Here we compare 8 lead-doped crystals that contain arsenic by their distance to the site's neighbours and change in volume per atom. Every value comes from a PET-OMAD-S calculation in UPET 0.3.1.

```
crystal      crystal structure                                                               defect  mean distance to neighbours (Å)  change in volume (%)
LaZnAgAs2                 P3m1                                           Pb-doped, cell of 30 atoms                            2.851                 2.715
Hf2SiAs3                 P-4m2                                           Pb-doped, cell of 24 atoms                            2.785                 2.651
AlGa4AsP4                  R3m                                           Pb-doped, cell of 30 atoms                            2.613                 2.486
Al3InAs3P                   Pm                                           Pb-doped, cell of 32 atoms                            2.693                 2.010
Al4AsP3                   Amm2                                           Pb-doped, cell of 32 atoms                            2.631                 1.890
ZrAs                  P6_3/mmc                                           Pb-doped, cell of 32 atoms                            2.920                 1.500
GaInAsP                  P-4m2  Pb-doped, +1.5% biaxial strain in the (001) plane, cell of 32 atoms                            2.686                 1.493
Al2In3SbAs4                 Cm                                           Pb-doped, cell of 30 atoms                            2.747                 0.984
```

The largest distance to the site's neighbours belongs to Pb-doped ZrAs (2.920 Å) and the smallest to Pb-doped AlGa4AsP4 (2.613 Å). Knowing the distance to the site's neighbours of a crystal here tells us little about its change in volume per atom. Among the crystals, 4 contain phosphorus. Their mean distance to the site's neighbours is 2.656 Å, against 2.826 Å for all the others.